# Bulk modulus, elastic constant C33 and elastic constant C44 for a set of crystals that contain scandium

Using SevenNet with SevenNet-l3i5+D3(BJ), we calculated the bulk modulus, elastic constant C33 and elastic constant C44 of 8 crystals that contain scandium. Here are the numbers.

```
crystal,bulk modulus (GPa),C33 (GPa),C44 (GPa)
YSc4N5 (R-3m),192,383.58,140.9
Y2ScAlN4 (P-42m),132,147.40,52.0
Sr2ScTaO6 (P4/mmm),156,290.63,65.3
YSc5In2N8 (R3m),192,341.28,99.9
ScTaO4 (I-4m2),178,195.79,26.9
La2ScAlO6 (R-3),172,286.35,64.8
LaScAl2O6 (P-3m1),163,277.79,117.0
MgScGaO4 (R3m),156,234.92,69.6
```

Of all the crystals listed, YSc4N5 has the highest elastic constant C33 at 383.58 GPa, while Y2ScAlN4 has the lowest at 147.40 GPa. The elastic constant C33 and the elastic constant C44 mostly move together here. A crystal with a higher elastic constant C33 usually also has a higher elastic constant C44. For Sr2ScTaO6 against LaScAl2O6 it works the other way: the higher elastic constant C33 belongs to Sr2ScTaO6 (290.63 GPa against 277.79 GPa), but the elastic constant C44 of Sr2ScTaO6 is lower (65.3 GPa against 117.0 GPa).